**Minimum direct gaps of crystals that contain hafnium**

For this part of the report, 7 crystals that contain hafnium were calculated with B3LYP in VASP, and their minimum direct gaps are given in the table. For the geometry, structures that had previously been relaxed with PBE+D3(BJ) were used. No calculation was needed for the mean atomic mass, as it was obtained from the formula of each crystal.

```
crystal     structure  minimum direct gap (eV)  mean atomic mass (u)
MgHfO3           P4mm                    4.404                 50.16
Hf2SeS3          P3m1                    2.585                 88.69
Hf3Se2S4         P3m1                    2.517                 91.29
ZrHf2SiSe8       Amm2                    0.974                 92.34
HfSnSe3S         P3m1                    2.397                 94.36
HfSeS           P-3m1                    2.090                 96.51
Hf2Se3S          P3m1                    2.376                104.33
```

MgHfO3 came out with the largest minimum direct gap, 4.404 eV, and ZrHf2SiSe8 with the smallest minimum direct gap, 0.974 eV. I found that a higher mean atomic mass usually went together with a smaller minimum direct gap.

The trend was broken by Hf2Se3S and ZrHf2SiSe8: although the mean atomic mass of Hf2Se3S (104.33 u) was higher than that of ZrHf2SiSe8 (92.34 u), its minimum direct gap (2.376 eV) was larger than that of ZrHf2SiSe8 (0.974 eV). With a mean atomic mass of 91.29 u, Hf3Se2S4 was almost level with ZrHf2SiSe8, which had 92.34 u. The minimum direct gap of the two, however, was 2.517 eV and 0.974 eV, a clear difference.